Computed with PBE (Quantum ESPRESSO 7.5): net spin moments per atom for 8 crystals of three elements. The mean atomic mass needs no calculation, just the formula.

<table>
<tr><th>crystal</th><th>net moment per atom (μB)</th><th>mean atomic mass (u)</th></tr>
<tr><td>Fe3Ni2Pt (Cmmm)</td><td>1.663</td><td>80.00</td></tr>
<tr><td>CrWO4 (Cmmm)</td><td>0.000</td><td>49.97</td></tr>
<tr><td>MgMnO2 (C2/m)</td><td>0.000</td><td>27.81</td></tr>
<tr><td>Co2NiAg (Pmm2)</td><td>1.046</td><td>71.11</td></tr>
<tr><td>CoNiRu2 (P3m1)</td><td>0.537</td><td>79.94</td></tr>
<tr><td>NbMnSi (P-62m)</td><td>0.247</td><td>58.64</td></tr>
<tr><td>CrPtAs (P-62m)</td><td>1.058</td><td>107.33</td></tr>
<tr><td>MnCoB2 (P2_1/m)</td><td>0.497</td><td>33.87</td></tr>
</table>

With almost equal mean atomic mass (80.00 u and 79.94 u), Fe3Ni2Pt and CoNiRu2 still differ clearly in net spin moment per atom (1.663 μB and 0.537 μB). The mean atomic mass and the net spin moment per atom tend to move together: higher mean atomic mass, larger net spin moment per atom. An exception: CrWO4 has a higher mean atomic mass than MnCoB2 (49.97 u, 33.87 u), and still its net spin moment per atom is smaller (0.000 μB, 0.497 μB).